This table gives calculated values of the band gap, formation energy and volume per atom for 9 crystals of space group Cc. The calculations used PBEsol as implemented in CP2K 2026.2.

| crystal | band gap (eV) | formation energy (eV/atom) | volume per atom (Å³) |
|---|---|---|---|
| WSnO5 | 1.764 | -1.83 | 12.181 |
| Ni3IrSi4 | 0.000 | -0.60 | 12.575 |
| TiSiN2O | 2.438 | -1.76 | 14.186 |
| SiSnN2O | 2.183 | -0.88 | 15.079 |
| ZrSiN2O | 3.305 | -1.86 | 15.487 |
| TiGeN2O | 2.507 | -1.20 | 15.669 |
| SnSiO4 | 2.762 | -1.93 | 15.973 |
| Au2GeS3 | 0.000 | -0.08 | 21.525 |
| Ga3As2P | 0.637 | -0.34 | 22.192 |

Among these crystals, the formation energy is highest for Au2GeS3 and lowest for SnSiO4, at -0.08 eV/atom and -1.93 eV/atom respectively. There is a tendency for the band gap to be smaller where the formation energy is higher. One counterexample is TiGeN2O, whose formation energy of -1.20 eV/atom is higher than that of WSnO5 (-1.83 eV/atom), although its band gap, 2.507 eV, is larger than the 1.764 eV of WSnO5. A mean formation energy of -1.58 eV/atom is found for the 6 crystals that contain oxygen, against -0.34 eV/atom for all other entries.